## A table of density of states near the Fermi level, change in volume per atom and distance to the site's neighbours for point defects in crystals that contain magnesium

The following table gives calculated values for the density of states near the Fermi level, change in volume per atom and distance to the site's neighbours of 11 point defects in crystals that contain magnesium. The calculations were carried out in VASP with PBEsol.

```
crystal	crystal structure	defect	DOS within 0.4 eV of the Fermi level (states/eV per atom)	change in volume (%)	mean distance to neighbours (Å)
MgSi2B2	Pnnm	12.5% N	0.30	-4.7	1.55
MgAg	R-3m	25% Zn	0.32	-4.6	2.90
Li3Mg3Ag2	Amm2	16.7% Au	0.36	-4.0	2.90
SrMg2	P6_3/mmc	Hf-doped, cell of 36 atoms	0.79	-3.2	3.61
LiMg7	P-6m2	Ag-doped, cell of 24 atoms	0.38	-2.5	3.06
Mg	hcp	Ag-doped, cell of 36 atoms	0.39	-1.6	3.09
MgCu	CsCl type	Al-doped, cell of 32 atoms	0.29	-1.0	2.58
Mg2ZnSi2GeP6	Cm	5.56% S	0.23	-0.1	2.37
Mg6SeSO4	P-3m1	P-doped, cell of 48 atoms	0.08	0.1	2.46
MgCd4O5	C2/m	In-doped, cell of 30 atoms	0.04	0.7	2.22
Mg2Au3	P-3m1	16.7% Pb	0.33	2.4	3.09
```

Among these crystals, the density of states near the Fermi level is highest for Hf-doped SrMg2 and lowest for In-doped MgCd4O5, with values of 0.79 states/eV per atom and 0.04 states/eV per atom respectively. In most cases, a crystal whose distance to the site's neighbours is larger also has a density of states near the Fermi level that is higher. Not every crystal fits this picture. For P-doped Mg6SeSO4 the distance to the site's neighbours is 2.46 Å, which is larger than the 1.55 Å of MgSi2B2 with 12.5% N, but for MgSi2B2 with 12.5% N the density of states near the Fermi level is 0.30 states/eV per atom, and that of P-doped Mg6SeSO4, 0.08 states/eV per atom, is lower.